Density, density of states at the Fermi level and Fermi velocity of crystals that contain aluminium

The following table gives calculated density, density of states at the Fermi level and Fermi velocity for 11 crystals that contain aluminium. The calculations used PBEsol and were carried out with GPAW.

```
crystal	structure	density (g/cm³)	DOS at the Fermi level (states/eV per atom)	mean Fermi velocity (×10⁵ m/s)
AlW3	Fm-3m	15.63	0.842	4.7
VAlRe2	F-43m	13.34	0.942	3.7
TaAlW	P-6m2	13.10	0.623	4.9
AlCuIr	P3m1	11.65	0.402	5.6
NbAlW	P-6m2	10.24	0.668	4.6
TiAlW	P-6m2	9.20	0.456	5.0
AlCuRh	P3m1	8.03	0.452	5.5
Al2BiP	R-3m	5.96	0.404	9.9
AlInSbAs	R3m	4.95	0.020	8.0
AlAs	rock salt	4.66	0.397	7.4
Al2AsP	R-3m	3.89	0.319	7.2
```

VAlRe2 shows the highest density of states at the Fermi level in the set, 0.942 states/eV per atom, while AlInSbAs shows the lowest, 0.020 states/eV per atom. In general, a higher density of states at the Fermi level is accompanied by a lower Fermi velocity, with some exceptions. The tendency does not hold for Al2BiP and Al2AsP. Although the density of states at the Fermi level of Al2BiP is higher (0.404 states/eV per atom compared with 0.319 states/eV per atom), its Fermi velocity, 9.9 ×10⁵ m/s, is higher than that of Al2AsP, 7.2 ×10⁵ m/s.